In this table, 9 crystals that contain aluminium appear with their transverse speed of sound, Poisson's ratio, bulk modulus and estimated Vickers hardness. None of the numbers were measured. All were calculated with SevenNet-l3i5 in SevenNet 0.13.0.

```
crystal     structure  transverse speed of sound (km/s)  Poisson's ratio  bulk modulus (GPa)  estimated Vickers hardness (GPa)
AlGa4InN6          Cm                               3.9             0.28               165.8                              13.0
AlGa3In2N6       P31m                               3.6             0.29               156.3                              11.5
AlGa5AsN5          Cm                               3.3             0.30               132.2                               9.1
Al4AsP3         P-4m2                               3.8             0.30                82.8                               5.9
Al2Ga2AsP3       Fmm2                               3.3             0.29                76.6                               5.7
AlGa4InP6        P3m1                               3.1             0.27                68.7                               5.5
Al2GaIn2P5        R3m                               3.1             0.26                63.5                               5.5
Al2SbP          P-4m2                               3.0             0.29                61.9                               4.5
AlIn4SbAs4         Cm                               2.0             0.32                50.2                               3.2
```

Across the table, a higher transverse speed of sound is mostly found in crystals whose estimated Vickers hardness is higher. One exception is AlGa3In2N6: its estimated Vickers hardness is higher than that of Al4AsP3 (11.5 GPa against 5.9 GPa), yet its transverse speed of sound is lower, at 3.6 km/s against 3.8 km/s. These results say nothing about whether each crystal can be made. A number of them exist only on paper.